For 18 nitrogen vacancies I ran PET-OMat-S calculations in UPET 0.3.1. The table gives the resulting maximum shift of a host atom and outward shift of the neighbours.

| crystal | crystal structure | defect | max. shift of a host atom (Å) | mean outward shift of neighbours (Å) |
|---|---|---|---|---|
| Al5GaN6 | P31m | N vacancy (site 2 of 3), cell of 35 atoms | 0.016 | -0.008 |
| Si5GeN8 | Pm | N vacancy (site 6 of 8), cell of 27 atoms | 0.039 | -0.010 |
| Ti2N | P4_2/mnm | N vacancy, cell of 23 atoms | 0.048 | 0.027 |
| Fe8CN | Fm-3m | N vacancy, cell of 39 atoms | 0.053 | -0.053 |
| MoN | P6_3/mmc | N vacancy, cell of 31 atoms | 0.062 | -0.014 |
| Sc3TiN4 | Pm-3m | N vacancy (next to 6 Sc), cell of 31 atoms | 0.066 | 0.066 |
| ZrHf7CN7 | Cm | N vacancy (site 6 of 7), cell of 31 atoms | 0.070 | 0.039 |
| ScN | rock salt | N vacancy, cell of 31 atoms | 0.080 | 0.080 |
| Ga6PN5 | P3m1 | N vacancy (site 1 of 5), cell of 35 atoms | 0.082 | -0.029 |
| ZrTiNbN3 | Imm2 | N vacancy (site 1 of 3), cell of 29 atoms | 0.093 | 0.045 |
| YSc4N5 | C2/m | N vacancy (next to 5 Sc and 1 Y), cell of 29 atoms | 0.109 | 0.094 |
| TiVCN | P4/mmm | N vacancy, cell of 31 atoms | 0.116 | 0.075 |
| Y2Sc2AlN5 | Cm | N vacancy (next to 2 Al, 3 Sc and 1 Y), cell of 29 atoms | 0.144 | 0.090 |
| Li12WMoN8 | P-4m2 | N vacancy (next to 6 Li and 1 Mo), cell of 43 atoms | 0.160 | 0.107 |
| ScAlN2 | P-6m2 | N vacancy (next to 2 Al and 3 Sc), cell of 47 atoms | 0.162 | 0.006 |
| AlGa3In2N6 | P3m1 | N vacancy (site 3 of 6), cell of 47 atoms | 0.206 | -0.020 |
| AlInBN3 | Cm | N vacancy (site 5 of 6), cell of 35 atoms | 0.227 | 0.054 |
| Si2Ge3SnN8 | R3m | N vacancy (next to 3 Ge and 1 Sn), cell of 27 atoms | 0.337 | -0.048 |

The maximum shift of a host atom is largest for the N vacancy in Si2Ge3SnN8, with 0.337 Å, and smallest for the N vacancy in Al5GaN6, with 0.016 Å. The outward shift of the neighbours does not track the maximum shift of a host atom here, as far as I can see. The N vacancy in Li12WMoN8 and the N vacancy in ScAlN2 have nearly the same maximum shift of a host atom, 0.160 Å and 0.162 Å, but clearly different outward shifts of the neighbours: 0.107 Å and 0.006 Å.